### The mean nearest-neighbour distance, elastic constant C11 and minimum optical phonon frequency of crystals that contain indium compared

The mean nearest-neighbour distance, elastic constant C11 and minimum optical phonon frequency of 19 crystals that contain indium were calculated with PBE in VASP, and the results are collected in the following table.

\begin{tabular}{lrrrr}
\hline
crystal & structure & mean nearest-neighbour distance (Å) & C11 (GPa) & min. optical phonon at Γ (cm⁻¹) \\
\hline
Sc3InC & Pm-3m & 2.47 & 212.34 & 136.60 \\
Li5InP & P4/mmm & 2.62 & 63.16 & 79.77 \\
InAg2Au & Heusler & 2.91 & 79.42 & 82.62 \\
Al2InP3 & P3m1 & 2.41 & 134.96 & 64.96 \\
AlInTe3 & P6\_3/mmc & 2.82 & 52.80 & -78.51 \\
ScInO3 & R32 & 2.12 & 274.10 & 148.55 \\
InBiN2 & R-3m & 2.43 & 229.58 & -27.26 \\
InBSbP & R3m & 2.21 & 130.77 & 64.73 \\
K2InTl & F-43m & 3.55 & 21.10 & 61.14 \\
ScInO3 & cubic perovskite & 2.20 & 229.68 & -298.50 \\
InFe3 & Cu3Au type & 2.69 & 177.13 & 131.08 \\
AlIn5P6 & P3m1 & 2.52 & 113.86 & 37.30 \\
In5Sb2As2P & R3m & 2.69 & 65.05 & 26.92 \\
AlGaIn2O6 & P-6m2 & 1.98 & 269.28 & 85.35 \\
InCuAgPd & P3m1 & 2.74 & 112.89 & 62.77 \\
Mg2In2O5 & P6\_3/mmc & 2.04 & 198.85 & 37.97 \\
Ga2InP3 & P3m1 & 2.41 & 129.70 & 56.92 \\
AlGa2In2P5 & R3m & 2.43 & 128.09 & 44.90 \\
In4AsN3 & P-43m & 2.28 & 124.70 & 82.10 \\
\hline
\end{tabular}

The elastic constant C11 ranges from 21.10 GPa for K2InTl up to 274.10 GPa for ScInO3 (R32). If we order the crystals by elastic constant C11, the mean nearest-neighbour distance mostly decreases along the list, so a higher elastic constant C11 tends to come with a smaller mean nearest-neighbour distance.

A case that runs against it is Sc3InC, whose elastic constant C11 of 212.34 GPa exceeds the 124.70 GPa of In4AsN3, while its mean nearest-neighbour distance of 2.47 Å is larger than the value for In4AsN3, 2.28 Å. Averaging the elastic constant C11 over the 4 crystals that contain oxygen gives 242.98 GPa, compared with 118.37 GPa for the rest. A reader working through the table will find that a few phonon frequencies are negative. Each of these represents an imaginary frequency, and so the corresponding structure is not stable in this form.